Films with (101) faces: surface energy and mean nearest-neighbour distance

The table below lists the surface energy and mean nearest-neighbour distance of 14 films with (101) faces. All values were calculated with PBEsol in the unnamed plane-wave code.

```
crystal        crystal structure    film  surface energy (J/m²)  mean nearest-neighbour distance (Å)
Th2Ag(101)                I4/mcm  11.3 Å                  1.383                                3.041
Th2Ga(101)                I4/mcm   9.1 Å                  1.378                                3.016
PaBr4(101)              I4_1/amd   5.9 Å                  0.021                                2.780
NaMgAs(101)               P4/nmm  11.2 Å                  0.811                                2.745
TiAu4(101)                  I4/m  10.1 Å                  1.736                                2.734
NbRh(101)                 P4/mmm   6.8 Å                  2.553                                2.700
NiPdSn4(101)              P4/mmm   7.3 Å                  0.677                                2.676
TiNb2Mo3(101)             P4/mmm  12.0 Å                  3.019                                2.653
FeBi2(101)                I4/mcm   6.5 Å                  0.506                                2.643
BaAlGeF(101)              P4/nmm  11.6 Å                  0.698                                2.537
Ti4AlRu5(101)             P4/mmm  11.9 Å                  3.208                                2.507
TiO2(101)               I4_1/amd  10.5 Å                  0.565                                1.860
VO2(101)                P4_2/mnm   4.8 Å                  0.929                                1.768
SrB2C2(101)               I4/mcm   8.9 Å                  1.332                                1.732
```

Among these crystals, the surface energy is highest for Ti4AlRu5(101) (3.208 J/m²) and lowest for PaBr4(101) (0.021 J/m²). In this table, there is no clear relation between the surface energy and the mean nearest-neighbour distance. The mean surface energy is 2.132 J/m² for the 4 crystals that contain titanium and 1.029 J/m² for the others.